## Calculated formation energy and band gap of crystals of space group I4/mcm that contain oxygen

We calculated the formation energy and band gap for 16 crystals of space group I4/mcm that contain oxygen using PBEsol in VASP, and the results are gathered in the table.

```
crystal	formation energy (eV/atom)	band gap (eV)
VPb3O5	-1.53	0.0
TiPb3O5	-1.74	1.6
Ba3TiO5	-2.97	2.6
YGaO3	-2.74	3.5
SrSbNO2	-1.45	0.0
ScAlO3	-3.21	2.7
CaSnO3	-2.31	2.3
SrBiNO2	-1.04	0.0
SrMnO3	-2.39	0.4
GePb3O5	-1.30	1.6
SrZrO3	-3.41	3.7
PbTiO3	-2.40	1.5
SnPbO3	-1.49	1.7
RuPbO3	-1.05	0.0
SrRuO3	-1.91	0.0
ZnSnO3	-1.28	0.5
```

Crystals with a larger band gap tend to have a lower formation energy, though the trend has exceptions. There are exceptions, GePb3O5 among them. Its band gap (1.6 eV) is larger than that of SrRuO3 (0.0 eV), while its formation energy (-1.30 eV/atom) is higher than that of SrRuO3 (-1.91 eV/atom).

With PBEsol, calculated band gaps usually come out too small compared with measurement.